**Effective hole mass and band gap of sheets that contain selenium**

For 11 sheets that contain selenium, the effective hole mass and band gap given here were calculated with r2SCAN+D3(BJ), using the unnamed plane-wave code.

```
crystal             form  hole mass (mₑ)  band gap (eV)
In2SeS      single layer             3.9           2.13
ZnSnSe2     single layer             0.3           1.54
Zr2HfSe6    single layer             0.2           0.88
Th2SeS5     single layer             0.7           2.02
Sn4Se7S         2 layers             0.4           1.06
Al2Se5          2 layers             0.8           1.69
WMoSe2S2        5 layers             0.8           1.03
Sn3Se5S         2 layers             0.4           1.07
AsSe2           2 layers             0.4           1.65
ZrHf2Se4S2      2 layers             0.2           1.00
GaInTeSe    single layer             3.0           2.13
```

Crystals with a larger effective hole mass mostly also have a larger band gap. WMoSe2S2 goes against this trend. Its effective hole mass is larger than that of AsSe2, 0.8 mₑ against 0.4 mₑ. Yet its band gap is smaller, 1.03 eV against 1.65 eV.